# Films that contain sulfur: calculated ionisation energy and minimum direct gap

The ionisation energy and minimum direct gap of 7 films that contain sulfur were determined by PBE+D4 calculations in VASP and are presented below. The crystal structures entering these calculations had been optimized with PBEsol.

```json
[
  {"crystal": "InS(001)", "crystal structure": "Pnnm", "film": "5.9 Å", "ionisation energy (eV)": 5.44, "minimum direct gap (eV)": 1.035},
  {"crystal": "K3Ca3C3S2O7F3(11-20)", "crystal structure": "–", "film": "8 Å, S at the surface", "ionisation energy (eV)": 5.53, "minimum direct gap (eV)": 3.406},
  {"crystal": "ZnS(11-20)", "crystal structure": "wurtzite", "film": "7.6 Å", "ionisation energy (eV)": 6.18, "minimum direct gap (eV)": 2.804},
  {"crystal": "MgCdSeS(11-20)", "crystal structure": "R3m", "film": "4.2 Å", "ionisation energy (eV)": 6.20, "minimum direct gap (eV)": 2.636},
  {"crystal": "CaSO4(110)", "crystal structure": "F-43m", "film": "6.0 Å", "ionisation energy (eV)": 7.44, "minimum direct gap (eV)": 5.133},
  {"crystal": "Na2S(001)", "crystal structure": "Pnma", "film": "4.2 Å", "ionisation energy (eV)": 3.03, "minimum direct gap (eV)": 1.585},
  {"crystal": "Cd2SeS(11-20)", "crystal structure": "R3m", "film": "8.4 Å", "ionisation energy (eV)": 5.82, "minimum direct gap (eV)": 1.587}
]
```

The highest ionisation energy in the table, 7.44 eV, belongs to CaSO4(110), and the lowest, 3.03 eV, to Na2S(001). A higher ionisation energy is, for the most part, accompanied by a larger minimum direct gap. A counterexample is given by MgCdSeS(11-20) and K3Ca3C3S2O7F3(11-20). With an ionisation energy of 6.20 eV, MgCdSeS(11-20) exceeds K3Ca3C3S2O7F3(11-20) (5.53 eV) in this respect, but its minimum direct gap, 2.636 eV, is smaller than the 3.406 eV found for K3Ca3C3S2O7F3(11-20). With ionisation energy values of 5.44 eV and 5.53 eV, InS(001) and K3Ca3C3S2O7F3(11-20) are nearly matched, yet their minimum direct gap is 1.035 eV and 3.406 eV, respectively.